We calculated Young's modulus, volume per atom and bulk modulus for 18 crystals that contain gallium. The method was PET-MAD-S 1.6. The program was UPET. The results are listed below.

| crystal | Young's modulus (GPa) | volume per atom (Å³) | bulk modulus (GPa) |
|---|---|---|---|
| NaLi3Ga4S8 (P-4) | 50.3 | 20.9 | 44.78 |
| AlGaIn3Sb4As (Cm) | 62.6 | 31.0 | 47.48 |
| AlGa5Sb6 (C222) | 70.0 | 29.0 | 49.02 |
| Ga2InSb2As (Cm) | 72.1 | 28.6 | 49.79 |
| AlGa2InSb2As2 (Pm) | 77.0 | 27.2 | 54.49 |
| La2Ga3Ir2Sb3 (Cm) | 77.7 | 22.8 | 85.25 |
| AlGaSbAs (Pmm2) | 84.5 | 25.9 | 58.32 |
| Al5GaIn2As8 (I-4m2) | 89.2 | 24.2 | 64.28 |
| Ga3SbAs2 (I-4m2) | 92.0 | 24.8 | 58.17 |
| Ga3In2As4N (R3m) | 94.1 | 22.3 | 68.67 |
| Ga3SbAsP (Imm2) | 98.4 | 23.8 | 62.01 |
| AlGa5As6 (R3) | 100.0 | 22.9 | 65.61 |
| GaCu6Sn (Pmm2) | 124.9 | 13.1 | 117.89 |
| AlGa2As2N (I-4m2) | 130.7 | 18.5 | 91.29 |
| Ga3Pd4Si (R3) | 130.8 | 14.5 | 139.10 |
| GaP (Pa-3) | 143.3 | 18.8 | 77.40 |
| AlGaBP3 (Imm2) | 167.8 | 17.2 | 101.24 |
| TiNbGa6 (C2/m) | 176.1 | 15.5 | 99.44 |

Crystals with a higher bulk modulus mostly have a smaller volume per atom. AlGaSbAs and NaLi3Ga4S8 are one exception to this. The bulk modulus of AlGaSbAs is higher (58.32 GPa against 44.78 GPa). Its volume per atom is larger (25.9 Å³ against 20.9 Å³). The volume per atom ranges from 13.1 Å³ for GaCu6Sn to 31.0 Å³ for AlGaIn3Sb4As.